Computed Young's modulus, elastic constant C11 and volume per atom for crystals of space group P3m1 that contain carbon

For 16 crystals of space group P3m1 that contain carbon, the Young's modulus, elastic constant C11 and volume per atom have been calculated with MACE-MPA-0, using MACE 0.3.16. The results are collected in the table below.

| crystal | Young's modulus (GPa) | C11 (GPa) | volume per atom (Å³) |
|---|---|---|---|
| Ge3Sn5C4 | 33.69 | 108.66 | 19.398 |
| SrHfCO | 63.02 | 143.74 | 18.384 |
| Si3Sn2C3 | 92.78 | 146.88 | 16.329 |
| TiTa3Nb4C4 | 245.81 | 423.68 | 13.877 |
| Al5Ga5P2C6 | 133.17 | 186.08 | 13.712 |
| HfVC | 166.87 | 277.37 | 13.489 |
| HfMo2SiC2 | 220.41 | 329.58 | 12.878 |
| PtSi5SnC5 | 231.91 | 282.20 | 12.555 |
| NbSi4C5 | 260.82 | 356.01 | 11.362 |
| MoSi4C5 | 303.12 | 376.43 | 10.967 |
| TiTa4NbC2N4 | 265.05 | 547.12 | 10.912 |
| TaWMo2C4 | 402.10 | 609.61 | 10.598 |
| TaNbCrC3 | 423.67 | 523.28 | 10.361 |
| Ti5NbC3N3 | 454.78 | 540.38 | 10.029 |
| NbV5C3N3 | 279.70 | 442.79 | 9.251 |
| TaCr4CN4 | 311.67 | 398.52 | 8.766 |

Where the Young's modulus is higher, the volume per atom is usually smaller. TaWMo2C4 and NbV5C3N3 form an exception: the higher Young's modulus belongs to TaWMo2C4 (402.10 GPa, compared with 279.70 GPa), whereas its volume per atom (10.598 Å³) is larger than that of NbV5C3N3 (9.251 Å³). The largest volume per atom in the table belongs to Ge3Sn5C4 (19.398 Å³), the smallest to TaCr4CN4 (8.766 Å³).